This table covers 10 crystals that contain molybdenum. For each it gives density, maximum zone-centre phonon frequency without LO shift and elastic constant C33, as calculated with PBEsol using the unnamed plane-wave code.

```
crystal             density (g/cm³)  max. phonon at Γ, no LO shift (cm⁻¹)  C33 (GPa)
MoB2 (P6/mmm)                  7.55                                   866     427.52
WMo7N8 (P-6m2)                10.21                                   627     810.59
MoSi2 (P6_222)                 6.37                                   418     442.55
Al5Mo (R32)                    4.21                                   405     283.87
TiAl5WMo (P4/mmm)              6.30                                   351     208.69
TiTaAl5Mo (P4/mmm)             6.12                                   337     201.73
TaIr2Mo5 (P-4m2)              14.13                                   302     526.54
TiMo2 (I4/mmm)                 8.66                                   264     344.08
NbCu6Mo (P4/mmm)               9.34                                   260     214.59
TaRh6Mo (P-6m2)               13.25                                   252     568.76
```

- Where the density is higher, the elastic constant C33 is mostly higher as well.
- An exception is NbCu6Mo. It has a higher density than MoSi2 (9.34 g/cm³ and 6.37 g/cm³), yet a lower elastic constant C33 (214.59 GPa and 442.55 GPa).
- The 3 crystals that contain aluminium have a mean elastic constant C33 of 231.43 GPa. The rest average 476.38 GPa.
- Of these crystals, WMo7N8 has the highest elastic constant C33, at 810.59 GPa. TiTaAl5Mo has the lowest elastic constant C33, at 201.73 GPa.